**How crystals of space group R-3m that contain copper compare in volume per atom, Fermi velocity and density of states near the Fermi level**

Using VASP 6.6.1 and PBEsol, we calculated the volume per atom, Fermi velocity and density of states near the Fermi level for 11 crystals of space group R-3m that contain copper, and the table shows the results. Mean atomic masses need no calculations of this kind, since the formula fixes them.

| crystal | mean atomic mass (u) | volume per atom (Å³) | mean Fermi velocity (×10⁵ m/s) | DOS within 0.2 eV of the Fermi level (states/eV per atom) |
|---|---|---|---|---|
| CuRh | 83.23 | 12.64 | 3.412 | 1.327 |
| NiCuTe2 | 94.36 | 18.75 | 6.488 | 0.635 |
| ZnCuO2 | 40.23 | 9.52 | 2.407 | 0.563 |
| TiCuO2 | 35.85 | 10.96 | 3.044 | 0.561 |
| NiCu3 | 62.33 | 11.04 | 5.480 | 0.509 |
| CuBi | 136.26 | 21.05 | 11.982 | 0.455 |
| Cu2SeO | 55.52 | 12.28 | 5.443 | 0.426 |
| LiCu | 35.24 | 12.26 | 8.933 | 0.332 |
| Cu2AgPt | 107.51 | 13.74 | 9.002 | 0.330 |
| Cu2PF | 44.27 | 12.17 | 5.863 | 0.320 |
| ZnCu | 64.46 | 12.42 | 11.602 | 0.271 |

CuBi has the largest volume per atom in the table, at 21.05 Å³, and ZnCuO2 the smallest, at 9.52 Å³. There is a clear tendency here for a higher mean atomic mass to come with a larger volume per atom. ZnCuO2 and LiCu go against this trend. ZnCuO2 has the higher mean atomic mass (40.23 u against 35.24 u), yet its volume per atom is smaller, at 9.52 Å³ against 12.26 Å³. Averaged over the 3 crystals that contain oxygen, the volume per atom is 10.92 Å³. Averaged over all the others, it is 14.26 Å³.